**Distance to the site's neighbours, density of states near the Fermi level, maximum atomic spin moment and change in volume per atom across point defects in crystals that contain niobium**

I ran 8 point defects in crystals that contain niobium through the unnamed code at the PBE+D3(BJ) level. The table gives their distance to the site's neighbours, density of states near the Fermi level, maximum atomic spin moment and change in volume per atom.

```json
[
  {"crystal": "NbWS4", "crystal structure": "P-6m2", "defect": "V-doped, cell of 24 atoms", "mean distance to neighbours (Å)": 2.373, "DOS within 0.4 eV of the Fermi level (states/eV per atom)": 0.3, "max. spin moment of an atom (μB)": 0.6, "change in volume (%)": -1.41},
  {"crystal": "NbWSeS3", "crystal structure": "P3m1", "defect": "Cr-doped, cell of 24 atoms", "mean distance to neighbours (Å)": 2.411, "DOS within 0.4 eV of the Fermi level (states/eV per atom)": 0.3, "max. spin moment of an atom (μB)": 1.3, "change in volume (%)": -1.68},
  {"crystal": "Nb2W2Se3S5", "crystal structure": "P3m1", "defect": "25% V", "mean distance to neighbours (Å)": 2.427, "DOS within 0.4 eV of the Fermi level (states/eV per atom)": 0.4, "max. spin moment of an atom (μB)": 0.7, "change in volume (%)": -0.30},
  {"crystal": "NbVW2S8", "crystal structure": "Pmm2", "defect": "P-doped, cell of 24 atoms", "mean distance to neighbours (Å)": 2.427, "DOS within 0.4 eV of the Fermi level (states/eV per atom)": 0.4, "max. spin moment of an atom (μB)": 0.7, "change in volume (%)": -0.71},
  {"crystal": "HfNbS4", "crystal structure": "P-3m1", "defect": "V-doped, cell of 24 atoms", "mean distance to neighbours (Å)": 2.438, "DOS within 0.4 eV of the Fermi level (states/eV per atom)": 0.3, "max. spin moment of an atom (μB)": 1.4, "change in volume (%)": -0.47},
  {"crystal": "NbSbS4", "crystal structure": "P-6m2", "defect": "Ti-doped, cell of 24 atoms", "mean distance to neighbours (Å)": 2.478, "DOS within 0.4 eV of the Fermi level (states/eV per atom)": 0.5, "max. spin moment of an atom (μB)": 0.3, "change in volume (%)": 0.31},
  {"crystal": "LuNbSe4", "crystal structure": "P-6m2", "defect": "Ti-doped, −1% biaxial strain in the (0001) plane, cell of 24 atoms", "mean distance to neighbours (Å)": 2.596, "DOS within 0.4 eV of the Fermi level (states/eV per atom)": 0.7, "max. spin moment of an atom (μB)": 0.0, "change in volume (%)": -0.20},
  {"crystal": "NbWTeSe3", "crystal structure": "P3m1", "defect": "V-doped, cell of 24 atoms", "mean distance to neighbours (Å)": 2.613, "DOS within 0.4 eV of the Fermi level (states/eV per atom)": 0.4, "max. spin moment of an atom (μB)": 1.1, "change in volume (%)": -1.06}
]
```

The largest maximum atomic spin moment in the table belongs to V-doped HfNbS4 (1.4 μB). The smallest belongs to Ti-doped LuNbSe4 (0.0 μB). Crystals with a higher density of states near the Fermi level mostly have a smaller maximum atomic spin moment. It's a tendency, not a rule. The trend breaks for V-doped NbWTeSe3 and V-doped NbWS4. Their densities of states near the Fermi level are 0.4 states/eV per atom and 0.3 states/eV per atom, their maximum atomic spin moments 1.1 μB and 0.6 μB. So V-doped NbWTeSe3 has the higher density of states near the Fermi level but a larger maximum atomic spin moment.